These are calculated values, not measured ones: band gap and volume per atom for 13 crystals that contain lanthanum, computed with revPBE using GPAW 26.7.0.

```
crystal     structure  band gap (eV)  volume per atom (Å³)
LaAl3Ni          I4mm           0.00                  19.8
LaCo2Si2       I4/mmm           0.00                  16.5
LaPt5          P6/mmm           0.00                  19.3
Ba2LaPO6        Fm-3m           4.28                  14.5
LaYAl2O6          R32           4.61                  11.0
LaLuAl2O6         R32           4.86                  11.0
LaYO3            P3m1           4.08                  15.5
LaAl3Cu          I4mm           0.00                  20.2
LaPd3      Cu3Au type           0.00                  19.4
LaAl2BiO6         R32           2.62                  11.4
BaLaPbPO6       F-43m           2.72                  14.3
LaPb2PO6        Fm-3m           2.12                  14.0
LaAl3Au          I4mm           0.00                  21.5
```

There is a tendency for the volume per atom to be smaller where the band gap is larger. The trend breaks for Ba2LaPO6 and LaAl2BiO6. Although Ba2LaPO6 has the larger band gap of the two (4.28 eV and 2.62 eV), its volume per atom is larger, at 14.5 Å³ against 11.4 Å³. The comparison of LaYO3 with LaPb2PO6 likewise goes against the trend. The band gap of LaYO3 is larger (4.08 eV vs. 2.12 eV), yet the volume per atom of LaYO3 is larger (15.5 Å³ vs. 14.0 Å³). The 7 crystals that contain oxygen have a mean band gap of 3.61 eV, against 0.00 eV for the rest.

revPBE usually gives volumes slightly larger than measured, and so densities slightly too low.